Crystals that contain thallium and their volume per atom and formation energy

Each row of the table is one of 15 crystals that contain thallium. The columns give the volume per atom and formation energy from PBE+U calculations. VASP was used for all of them.

| crystal | structure | volume per atom (Å³) | formation energy (eV/atom) |
|---|---|---|---|
| V2CrTlF11 | C2/m | 13.99 | −2.85 |
| CsMnTlF6 | Imma | 20.04 | −2.66 |
| CsTlFeF6 | Imma | 19.31 | −2.54 |
| Tl2FeF8 | P2_1/c | 15.28 | −2.24 |
| CrTlW2O8 | P-3m1 | 18.52 | −2.05 |
| SrMnTlO3 | Cmce | 16.95 | −2.00 |
| VTlCoO4 | Cm | 12.64 | −1.68 |
| Zn3CrTlO6 | R3m | 12.78 | −1.66 |
| CrTlAu2F6 | Fm-3m | 17.12 | −1.63 |
| Li3Mn5Tl4O12 | C2/m | 12.33 | −1.60 |
| VTl2CuO4 | P2_1 | 19.75 | −1.59 |
| MnTlO3 | P6_3cm | 13.05 | −1.52 |
| TlNiAsO4 | C2/c | 16.46 | −1.47 |
| GdTl9S6 | I4/m | 29.85 | −0.76 |
| Cs6Gd4TlHg12 | Immm | 36.24 | −0.14 |

The range of the volume per atom runs from 12.33 Å³ for Li3Mn5Tl4O12 to 36.24 Å³ for Cs6Gd4TlHg12. Compare the volume per atom with the formation energy. No clear pattern connects the two in this table.